The following table holds calculated values. It gives the volume per atom and density for 8 crystals with the zinc-blende structure. The calculations used PBEsol+SOC in VASP. The mean atomic mass is not a result of the calculations. It follows from the formula of each crystal.

| crystal | volume per atom (Å³) | density (g/cm³) | mean atomic mass (u) |
|---|---|---|---|
| AlAs | 22.9 | 3.7 | 51 |
| CdS | 24.8 | 4.8 | 72 |
| CdSe | 28.3 | 5.6 | 96 |
| GaP | 20.1 | 4.2 | 50 |
| InAs | 28.2 | 5.6 | 95 |
| AgI | 33.5 | 5.8 | 117 |
| BAs | 13.6 | 5.2 | 43 |
| InP | 25.4 | 4.8 | 73 |

No crystal in the table has a density above that of AgI, which is 5.8 g/cm³. None has a density below that of AlAs, which is 3.7 g/cm³. In most cases, the crystal with the higher density also has the larger volume per atom. BAs and AlAs go against this tendency. The density of BAs is higher, at 5.2 g/cm³ against 3.7 g/cm³. Yet its volume per atom is smaller, at 13.6 Å³ against 22.9 Å³. Density equals the mean atomic mass in u divided by the volume per atom in Å³. This ratio times 1.6605 is the density in g/cm³.